The table below lists the lattice parameter a, density of states near the Fermi level and Fermi velocity of 14 crystals of space group Immm, calculated with PBE in CP2K.

```
crystal,a (Å),DOS within 0.2 eV of the Fermi level (states/eV per atom),mean Fermi velocity (×10⁵ m/s)
InAgBi2,3.5703,0.487,8.938
CuAgBi2,3.4302,0.420,8.183
Al2Ni,3.1069,0.264,7.747
ZrTaSi2,3.7419,0.451,6.190
NbPt2,2.8294,0.561,6.035
ZrTaGe2,3.8116,0.460,5.964
ZrWGe2,3.5728,0.520,5.877
HfSi2,3.1513,0.561,5.836
TaVSi2,3.4004,0.591,5.482
Pt2Mo,2.7812,0.645,5.098
ZrNiGe2,3.9983,0.564,4.170
AlW3,3.2017,0.661,4.032
AlMo3,3.1943,0.762,3.764
AuPd2,2.8473,1.378,2.808
```

In general, where the density of states near the Fermi level is higher, the Fermi velocity is lower, with some exceptions. It does not hold for InAgBi2 and Al2Ni. Here the crystal with the higher density of states near the Fermi level, InAgBi2 (0.487 states/eV per atom against 0.264 states/eV per atom), is also the one whose Fermi velocity is higher (8.938 ×10⁵ m/s against 7.747 ×10⁵ m/s). The Fermi velocity ranges from 2.808 ×10⁵ m/s for AuPd2 up to 8.938 ×10⁵ m/s for InAgBi2.